Results for crystals of space group Imm2: density, density of states near the Fermi level, volume per atom and Fermi velocity

We calculate density, density of states near the Fermi level, volume per atom and Fermi velocity for 8 crystals of space group Imm2 with PBE, using VASP 6.6.1, and list them below.

| crystal | density (g/cm³) | DOS within 0.2 eV of the Fermi level (states/eV per atom) | volume per atom (Å³) | mean Fermi velocity (×10⁵ m/s) |
|---|---|---|---|---|
| VWN2 | 11.45 | 0.5 | 9.53 | 3.843 |
| TaCrN2 | 11.21 | 0.6 | 9.66 | 2.607 |
| Nb2CN | 7.83 | 0.5 | 11.23 | 3.352 |
| Ta2CN | 14.31 | 0.5 | 11.25 | 3.443 |
| VCrP2 | 5.36 | 0.6 | 12.78 | 2.831 |
| AlCuAg | 7.42 | 0.2 | 14.80 | 10.928 |
| TiAl3 | 3.30 | 0.5 | 16.21 | 4.956 |
| Ti3Nb | 5.60 | 1.3 | 17.54 | 2.599 |

Of all entries, Ti3Nb has the largest volume per atom, 17.54 Å³, and VWN2 the smallest, 9.53 Å³. Sorting by volume per atom roughly reverses the order by density: the larger the volume per atom, the lower the density, on the whole. Compare Ta2CN with TaCrN2: the volume per atom of Ta2CN is larger at 11.25 Å³ (against 9.66 Å³), but its density of 14.31 g/cm³ is higher than the 11.21 g/cm³ of TaCrN2. Ta2CN has the larger volume per atom but is still denser than TaCrN2. Its atoms are heavier on average, 97.0 u against 65.2 u. Density is mean atomic mass over volume per atom, so the heavier atoms account for the difference. The mean volume per atom is 10.42 Å³ for the 4 crystals that contain nitrogen and 15.33 Å³ for all others. With almost equal volumes per atom (11.23 Å³ and 11.25 Å³), Nb2CN and Ta2CN still differ clearly in density: 7.83 g/cm³ against 14.31 g/cm³.